**Crystals of the Cu3Au type compared by elastic constant C12 and lattice parameter a**

The table below lists the elastic constant C12 and lattice parameter a of 15 crystals of the Cu3Au type, all calculated with MACE-MPA-0 in MACE.

| crystal | C12 (GPa) | a (Å) |
|---|---|---|
| LiGa3 | 31 | 4.08 |
| YAl3 | 41 | 4.27 |
| AgBi3 | 44 | 4.87 |
| LaSn3 | 42 | 4.80 |
| ZrAl3 | 75 | 4.09 |
| ZrNi3 | 127 | 3.76 |
| AgPt3 | 162 | 3.99 |
| TiZn3 | 93 | 3.93 |
| La3Mg | 17 | 5.14 |
| YTl3 | 39 | 4.78 |
| Rb3Sr | 3 | 6.88 |
| YGa3 | 40 | 4.28 |
| YIn3 | 37 | 4.65 |
| Zr3Al | 98 | 4.38 |
| NiCu3 | 123 | 3.61 |

The lattice parameter a and the elastic constant C12 tend to move in opposite directions here. Where the lattice parameter a is larger, the elastic constant C12 is usually lower. It doesn't hold for AgBi3 and LiGa3. With 4.87 Å against 4.08 Å, AgBi3 has the larger lattice parameter a of the two, yet its elastic constant C12 (44 GPa) is higher than that of LiGa3 (31 GPa).